## Work function and surface energy of films that contain ruthenium

The table below lists the work function and surface energy of 10 films that contain ruthenium, calculated with PBEsol in GPAW 26.7.0.

| crystal | crystal structure | film | work function (eV) | surface energy (J/m²) |
|---|---|---|---|---|
| Al6Co2RhRu3(100) | P2/m | 12.4 Å | 4.862 | 2.54 |
| Al4Co3Ru(110) | P4/mmm | 10.1 Å | 4.930 | 2.44 |
| AlRu3(010) | Immm | 6.5 Å | 5.012 | 2.33 |
| ZrRu(110) | CsCl type | 9.1 Å | 4.342 | 2.33 |
| Al2NiRu(110) | P4/mmm | 8.4 Å | 4.871 | 2.18 |
| FeRu2Sn(110) | Heusler | 6.5 Å | 4.655 | 2.05 |
| YVRu2(110) | P4/mmm | 4.4 Å | 3.687 | 1.73 |
| Al3Cu3Ru4(100) | C2/m | 21.8 Å | 4.079 | 1.53 |
| NiRuSi4(11-20) | R-3m | 7.7 Å | 4.843 | 1.50 |
| Y3Ru(010) | Pnma | 9.1 Å | 2.735 | 1.10 |

- In general, the work function tends to be larger where the surface energy is higher, though not in every case.
- Not every pair follows the pattern. For Al6Co2RhRu3(100) and AlRu3(010), the surface energies are 2.54 J/m² and 2.33 J/m², so Al6Co2RhRu3(100) has the higher surface energy, yet the work functions are 4.862 eV and 5.012 eV, and the work function of Al6Co2RhRu3(100) is the smaller one.
- ZrRu(110) and NiRuSi4(11-20) form a further exception. The surface energy of ZrRu(110) is higher (2.33 J/m² versus 1.50 J/m²), while its work function (4.342 eV) is smaller than that of NiRuSi4(11-20) (4.843 eV).
- Averaged over the 5 crystals that contain aluminium, the surface energy is 2.20 J/m², compared with 1.74 J/m² for the rest.